The table below lists the band gap and ionisation energy of 7 films with (10-10) faces. I calculate all values with LDA in GPAW 26.7.0. I relaxed the crystal structures beforehand with PBE, a different method from the one behind these values.

<table>
<tr><th>crystal</th><th>crystal structure</th><th>film</th><th>band gap (eV)</th><th>ionisation energy (eV)</th></tr>
<tr><td>MgTe(10-10)</td><td>wurtzite</td><td>16.0 Å</td><td>2.170</td><td>6.10</td></tr>
<tr><td>GaN(10-10)</td><td>wurtzite</td><td>5.6 Å</td><td>1.830</td><td>6.06</td></tr>
<tr><td>BN(10-10)</td><td>wurtzite</td><td>4.4 Å</td><td>4.471</td><td>6.06</td></tr>
<tr><td>CdSe(10-10)</td><td>wurtzite</td><td>15.2 Å</td><td>0.870</td><td>5.96</td></tr>
<tr><td>CdTe(10-10)</td><td>wurtzite</td><td>8.1 Å</td><td>1.229</td><td>5.58</td></tr>
<tr><td>GaP(10-10)</td><td>wurtzite</td><td>6.7 Å</td><td>1.537</td><td>5.51</td></tr>
<tr><td>GaSb(10-10)</td><td>wurtzite</td><td>15.2 Å</td><td>0.307</td><td>4.69</td></tr>
</table>

- Crystals with a larger band gap mostly have a higher ionisation energy as well, though not without exception.
- Compare GaP(10-10) with CdSe(10-10). The band gap is 1.537 eV for GaP(10-10) and 0.870 eV for CdSe(10-10). The ionisation energy is 5.51 eV and 5.96 eV. So GaP(10-10) has the larger band gap and yet the lower ionisation energy.
- The ionisation energy ranges from 4.69 eV for GaSb(10-10) up to 6.10 eV for MgTe(10-10).